The table below lists the density of states near the Fermi level and Fermi velocity of 11 crystals that contain zinc, which we calculate with LDA (VWN) in FLEUR. We take the structures from an earlier relaxation with PBEsol.

```
crystal      structure  DOS within 0.2 eV of the Fermi level (states/eV per atom)  mean Fermi velocity (×10⁵ m/s)
Ta3Zn             Pmm2                                                      0.909                           2.999
LaMnZn2         P4/mmm                                                      0.813                           3.439
ZnCo2Ge        Heusler                                                      0.671                           2.611
Sc2ZnPd        Heusler                                                      0.655                           4.345
Zn2AuRe         P4/mmm                                                      0.575                           4.475
Sc2ZnIr        Heusler                                                      0.557                           5.139
MnZn3       Cu3Au type                                                      0.556                           4.342
MgZn             Fd-3m                                                      0.338                          11.866
ZnGaAu    half-Heusler                                                      0.336                          11.946
ZnSnTeSe           R3m                                                      0.257                           6.529
ZnAu             Fd-3m                                                      0.247                          14.145
```

Of all crystals in the table, Ta3Zn has the highest density of states near the Fermi level (0.909 states/eV per atom) and ZnAu the lowest (0.247 states/eV per atom). Most crystals that have a higher density of states near the Fermi level show a lower Fermi velocity. Compare Zn2AuRe with MnZn3: Zn2AuRe has the higher density of states near the Fermi level, 0.575 states/eV per atom against 0.556 states/eV per atom, while its Fermi velocity of 4.475 ×10⁵ m/s is higher than the 4.342 ×10⁵ m/s of MnZn3. Averaging the density of states near the Fermi level gives 0.386 states/eV per atom over the 3 crystals that contain gold and 0.595 states/eV per atom over the others.